For 9 crystals of space group Fmmm, the table gives volume per atom and density. The values come from LDA calculations run in VASP. The mean atomic mass follows directly from each formula and is not a result of the calculations. Such calculations leave open whether all of these crystals can be made, since some exist only on paper.

```
crystal      volume per atom (Å³)  density (g/cm³)  mean atomic mass (u)
TaW2                        15.92           19.080                   183
AgW2                        15.62           16.854                   159
MnCoNiW                     11.26           13.142                    89
TaMo4                       15.51           12.096                   113
LiAg3                       15.33            8.948                    83
In2TeS                      26.79            6.033                    97
Y2Sc4AlInN8                 11.56            5.491                    38
CsCdI2Br                    35.79            5.374                   116
C                            8.68            2.297                    12
```

The volume per atom is largest for CsCdI2Br and smallest for C, at 35.79 Å³ and 8.68 Å³ respectively. As a rule, the entries with a higher mean atomic mass are also those with a larger volume per atom. The trend does not hold for TaW2 and CsCdI2Br. Although the mean atomic mass of TaW2 is higher (183 u versus 116 u), its volume per atom is smaller (15.92 Å³ versus 35.79 Å³). The tendency also fails for AgW2 and In2TeS. Although AgW2 has the higher mean atomic mass of the two (159 u versus 97 u), its volume per atom is smaller: 15.62 Å³ against 26.79 Å³.